# Crystals of space group Cm that contain nitrogen: band gaps

For 7 crystals of space group Cm that contain nitrogen I calculated the band gaps with HSE06, using VASP, and collected the results in the table below. Before these calculations, the structures had been relaxed with a different method, r2SCAN. Unlike the other columns, the mean atomic mass is simply worked out from the formula.

| crystal | mean atomic mass (u) | band gap (eV) |
|---|---|---|
| Al4Ga3InN8 | 34.0 | 3.13 |
| YAl4InN6 | 33.0 | 3.59 |
| Y2Sc3AlN6 | 35.3 | 1.34 |
| Y2AlGa3N6 | 41.5 | 2.79 |
| In6Sb2As2PN | 93.9 | 0.00 |
| Sc3Al2GaN6 | 28.5 | 3.49 |
| YScIn2N4 | 52.4 | 2.14 |

The largest band gap in the table belongs to YAl4InN6 (3.59 eV). The smallest belongs to In6Sb2As2PN (0.00 eV). On the whole, band gap and mean atomic mass move in opposite directions here. Where the band gap is larger, the mean atomic mass is usually lower. Compare YAl4InN6 with Sc3Al2GaN6. Although YAl4InN6 has the larger band gap, 3.59 eV against 3.49 eV, its mean atomic mass of 33.0 u is higher than that of Sc3Al2GaN6, 28.5 u.